# Computed effective electron mass, Poisson's ratio and Young's modulus for crystals of four elements

The table below lists the effective electron mass, Poisson's ratio and Young's modulus of 7 crystals of four elements, all calculated with PBE+D3(BJ) in VASP 6.6.1.

| crystal | electron mass (mₑ) | Poisson's ratio | Young's modulus (GPa) |
|---|---|---|---|
| CaMgHN (I4_1md) | 0.80 | 0.1805 | 139.2 |
| SiGe3C2O4 (C2) | 0.39 | 0.1871 | 127.2 |
| BiAsTeSe2 (R3m) | 0.12 | 0.2380 | 67.1 |
| GaSbI3Cl3 (P3) | 0.76 | 0.2831 | 14.7 |
| LuScBr2O2 (P4mm) | 2.07 | 0.2849 | 54.5 |
| Bi2PICl2 (Pmn2_1) | 0.51 | 0.3098 | 22.7 |
| CuAuO4F2 (C2) | 0.91 | 0.3142 | 35.9 |

The Young's modulus ranges from 14.7 GPa for GaSbI3Cl3 up to 139.2 GPa for CaMgHN. Crystals with a higher Young's modulus mostly have a lower Poisson's ratio. Compare CuAuO4F2 with GaSbI3Cl3. The Young's modulus is higher for CuAuO4F2, 35.9 GPa against 14.7 GPa, and still the Poisson's ratio of CuAuO4F2 is higher: 0.3142 against 0.2831.

Whether every one of these crystals can be made is a question such calculations leave open. Some exist only on paper.